For 9 crystals of space group Cm, minimum direct gaps were calculated with PBEsol in GPAW 26.7.0 and are given in the table. The mean atomic mass came from the formula, not from the calculations.

| crystal | mean atomic mass (u) | minimum direct gap (eV) |
|---|---|---|
| Mg2ZrGeN4 | 33.6 | 0.21 |
| Zn4HgSe2S3 | 71.6 | 0.21 |
| Zn3CdHg2Te6 | 122.9 | 0.31 |
| Si4GeSn | 50.6 | 0.58 |
| Sc2Sb2Te5Se | 105.0 | 0.60 |
| ScIn3N4 | 55.7 | 0.72 |
| Al5In3Sb8 | 90.8 | 0.74 |
| B6Sb5As | 62.4 | 1.06 |
| Mg2Cd2SeS3 | 56.1 | 1.75 |

The data gave no sign of a clear link between minimum direct gap and mean atomic mass.